### Crystals with the Heusler structure: lattice parameter a and density

For 18 crystals with the Heusler structure I computed the lattice parameter a and density with r2SCAN+rVV10 in the unnamed plane-wave code, and the results are collected in the table below.

| crystal | a (Å) | density (g/cm³) |
|---|---|---|
| TmInAg2 | 6.90 | 10.085 |
| TmInAu2 | 6.89 | 13.734 |
| Li2TmIn | 6.86 | 6.120 |
| MnAg2Sn | 6.62 | 8.913 |
| Ti2AlMo | 6.32 | 5.751 |
| LiPd2Sn | 6.27 | 9.135 |
| NiPd2Sn | 6.19 | 10.911 |
| NiCu2Pb | 6.11 | 11.470 |
| TiMnRh2 | 6.10 | 9.024 |
| NiCu2Sb | 6.03 | 9.331 |
| MnNi2Sn | 6.00 | 8.965 |
| NiCu2Sn | 5.97 | 9.483 |
| TaAlFe2 | 5.85 | 10.598 |
| Al2NiRu | 5.83 | 7.152 |
| LiIr2Si | 5.76 | 14.615 |
| AlNiCu2 | 5.70 | 7.627 |
| TiFe2Si | 5.63 | 6.974 |
| LiCo2Si | 5.40 | 6.463 |

LiIr2Si has the highest density in the table at 14.615 g/cm³, while Ti2AlMo has the lowest at 5.751 g/cm³. Comparing the density with the lattice parameter a row by row, no consistent pattern shows up. Splitting the table, the 3 crystals that contain titanium come to a mean density of 7.250 g/cm³, and the others to 9.640 g/cm³.